## Computed volume per atom, lattice parameter b and band gap: crystals of space group Pmmm that contain chlorine

Using VASP 6.6.1 with LDA, we computed volume per atom, lattice parameter b and band gap for 8 crystals of space group Pmmm that contain chlorine. The values follow.

```
crystal	volume per atom (Å³)	b (Å)	band gap (eV)
RbPbIBrCl	39.52	5.791	0.959
CsPbIBrCl	39.77	5.814	1.015
K4BrCl3	25.18	5.232	4.442
KPbIBrCl	39.39	5.780	0.928
Cs4BrCl3	32.52	5.697	4.565
Tl4BrCl3	26.09	5.287	1.310
Rb4BrCl3	28.28	5.437	4.463
Na4BrCl3	20.30	5.162	3.336
```

Of all entries, CsPbIBrCl has the largest volume per atom, at 39.77 Å³, and Na4BrCl3 the smallest, at 20.30 Å³. The order by volume per atom matches the order by lattice parameter b without exception.

Band gaps calculated with LDA are usually smaller than measured ones.